The table below lists net spin moment per atom and density of states near the Fermi level for 7 films with (110) faces. These are calculated values, obtained with LDA using VASP.

```
crystal          crystal structure                    film  net moment per atom (μB)  DOS within 0.2 eV of the Fermi level (states/eV per atom)
MnS(110)                 rock salt                  10.1 Å                      1.62                                                       0.88
Mn5Al2Ga3(110)                   –  9 Å, Al at the surface                      1.11                                                       0.68
MnAl2Ni(110)                P4/mmm                   3.9 Å                      0.58                                                       0.67
Mn5Ga3Sn2(110)                   –  9 Å, Sn at the surface                      1.19                                                       0.62
Mg3Ni2O5(110)                    –  8 Å, Ni at the surface                      0.12                                                       0.39
Ba2MnZn3S6(110)                  –  7 Å, Ba at the surface                      0.36                                                       0.26
Mg2MnZn3S6(110)                  –  7 Å, Mg at the surface                      0.38                                                       0.20
```

- Looking at the net spin moment per atom, the range runs from 0.12 μB for Mg3Ni2O5(110) up to 1.62 μB for MnS(110).
- Crystals with a larger net spin moment per atom tend to have a higher density of states near the Fermi level as well, though this is a tendency rather than a strict rule.
- The trend does not hold everywhere. Mg2MnZn3S6(110) has a larger net spin moment per atom than Mg3Ni2O5(110) (0.38 μB vs. 0.12 μB), and still its density of states near the Fermi level (0.20 states/eV per atom) is lower than that of Mg3Ni2O5(110) (0.39 states/eV per atom).